**Films that contain sulfur, calculated mean nearest-neighbour distance, surface energy, band gap and electron affinity**

The table lists 15 films that contain sulfur with their mean nearest-neighbour distance, surface energy, band gap and electron affinity, calculated with LDA in SIESTA 5.4.2.

| crystal | crystal structure | film | mean nearest-neighbour distance (Å) | surface energy (J/m²) | band gap (eV) | electron affinity (eV) |
|---|---|---|---|---|---|---|
| CaSO4(001) | Cmcm | 3.5 Å | 1.64 | 0.6 | 5.18 | 1.71 |
| Li2S(11-20) | P6_3/mmc | 9.7 Å | 2.29 | 0.7 | 3.01 | 2.03 |
| CaMgS2(10-10) | R-3m | 5.6 Å | 2.53 | 1.1 | 2.11 | 2.42 |
| HfSO(001) | P2_13 | 11.3 Å | 2.15 | 1.9 | 1.95 | 3.20 |
| Al2S3(10-10) | R-3c | 3.5 Å | 2.28 | 0.5 | 2.84 | 3.36 |
| PbS(001) | rock salt | 11.8 Å | 2.76 | 0.4 | 1.14 | 3.42 |
| Zn2SeS(11-20) | R3m | 7.9 Å | 2.31 | 0.6 | 2.45 | 3.56 |
| MgZnSeS(11-20) | P3m1 | 16.1 Å | 2.38 | 0.5 | 2.36 | 3.67 |
| SrCu2S2(101) | I4/mmm | 10.7 Å | 2.42 | 1.0 | 0.74 | 3.84 |
| CdHgS2(11-20) | R3m | 4.1 Å | 2.44 | 0.5 | 1.85 | 3.89 |
| SnS(010) | Pnma | 4.0 Å | 2.58 | 0.5 | 1.17 | 4.12 |
| Pb2SeS(100) | P4/nmm | 6.4 Å | 2.72 | 0.7 | 0.38 | 4.22 |
| Ge2TeS(11-20) | R3m | 10.0 Å | 2.53 | 0.5 | 0.59 | 4.28 |
| CdHgSeS(11-20) | R3m | 6.4 Å | 2.51 | 0.5 | 1.30 | 4.48 |
| CdS(110) | zinc blende | 18.5 Å | 2.48 | 0.6 | 1.47 | 4.58 |

As a rule, the mean nearest-neighbour distance falls as the band gap rises in this table. CaMgS2(10-10) and SrCu2S2(101) run against this. CaMgS2(10-10) has the larger band gap (2.11 eV against 0.74 eV), but its mean nearest-neighbour distance, 2.53 Å, is larger than the 2.42 Å of SrCu2S2(101). An exception is also observed between Zn2SeS(11-20) and HfSO(001). With band gap values of 2.45 eV and 1.95 eV, the larger band gap belongs to Zn2SeS(11-20). However, the mean nearest-neighbour distance of Zn2SeS(11-20) (2.31 Å) is larger than that of HfSO(001) (2.15 Å).